Below, the maximum shift of a host atom, defect formation energy and maximum gap near the Fermi level of 8 point defects in crystals that contain rubidium are shown. These values were obtained from r2SCAN calculations in the unnamed plane-wave code.

| crystal | crystal structure | defect | max. shift of a host atom (Å) | defect formation energy (eV) | max. gap near the Fermi level (eV) |
|---|---|---|---|---|---|
| RbAuIBr2 | P-1 | Au-on-I antisite, cell of 30 atoms | 0.954 | 1.5 | 0.88 |
| Rb2MnS2 | Ibam | S vacancy, cell of 29 atoms | 0.161 | 4.5 | 0.90 |
| RbTlTe | Pnma | Tl interstitial, cell of 25 atoms | 0.429 | 1.3 | 1.03 |
| RbInS2 | I4/mcm | In interstitial, cell of 33 atoms | 1.392 | 3.9 | 1.51 |
| Rb2IBrO6 | R3m | I interstitial, cell of 31 atoms | 1.280 | 2.1 | 1.55 |
| Rb3KH2F2 | I4/mmm | F vacancy, cell of 31 atoms | 0.204 | 6.3 | 2.34 |
| RbBe2BO3F2 | R32 | B vacancy, cell of 35 atoms | 0.089 | 12.2 | 4.74 |
| Cs3RbF4 | Pm-3m | F vacancy (next to 6 Cs), cell of 31 atoms | 0.081 | 6.4 | 5.15 |

The maximum gap near the Fermi level ranges from 0.88 eV for the Au-on-I antisite in RbAuIBr2 to 5.15 eV for the F vacancy in Cs3RbF4. In most cases, a larger maximum gap near the Fermi level goes with a higher defect formation energy. Exceptions may occur. The I interstitial in Rb2IBrO6 is an exception. Its maximum gap near the Fermi level is larger than that of the S vacancy in Rb2MnS2 (1.55 eV against 0.90 eV). Yet its defect formation energy, 2.1 eV, is lower than that of the S vacancy in Rb2MnS2, 4.5 eV. The crystals that contain fluorine number 3. A mean maximum gap near the Fermi level of 4.08 eV is found for them, against 1.17 eV for the rest. Only neutral defects are treated here. Their energies assume that atoms are exchanged with the pure elements.